# Calculated mean nearest-neighbour distance, density and band gap of crystals that contain sodium

Calculated mean nearest-neighbour distance, density and band gap are given for 10 crystals that contain sodium, using PBE as implemented in VASP 6.6.1. The mean atomic mass is not a calculated result but follows from the formula.

| crystal | structure | mean nearest-neighbour distance (Å) | density (g/cm³) | band gap (eV) | mean atomic mass (u) |
|---|---|---|---|---|---|
| NaSi2N3 | Cmc2_1 | 1.8389 | 3.11 | 4.186 | 20 |
| Ba2NaCu2AgO4 | P-1 | 2.0668 | 5.17 | 1.508 | 60 |
| NaNbO2 | P-3m1 | 2.1841 | 5.18 | 0.000 | 37 |
| K2NaFeF6 | Fm-3m | 2.1996 | 2.97 | 1.560 | 27 |
| Na3Ag3Au2Se4 | Cm | 2.6234 | 5.66 | 0.637 | 92 |
| NaGa6Pd | P4/mmm | 2.6648 | 5.71 | 0.000 | 68 |
| Na3SbSe4 | I-43m | 2.7395 | 3.89 | 0.968 | 63 |
| Na2Al2SiAs | P4mm | 2.7515 | 2.58 | 0.000 | 34 |
| Na2Au2TeSe | Amm2 | 2.7885 | 6.83 | 0.000 | 108 |
| Na2In3Sn3 | Pmmm | 3.3159 | 5.83 | 0.000 | 93 |

The data show a tendency for mean nearest-neighbour distance to be smaller where band gap is larger. This does not hold for Na3SbSe4 and NaNbO2: Na3SbSe4 has the larger band gap (0.968 eV against 0.000 eV), but its mean nearest-neighbour distance is larger (2.7395 Å against 2.1841 Å). Measured band gaps are usually larger than those obtained with PBE.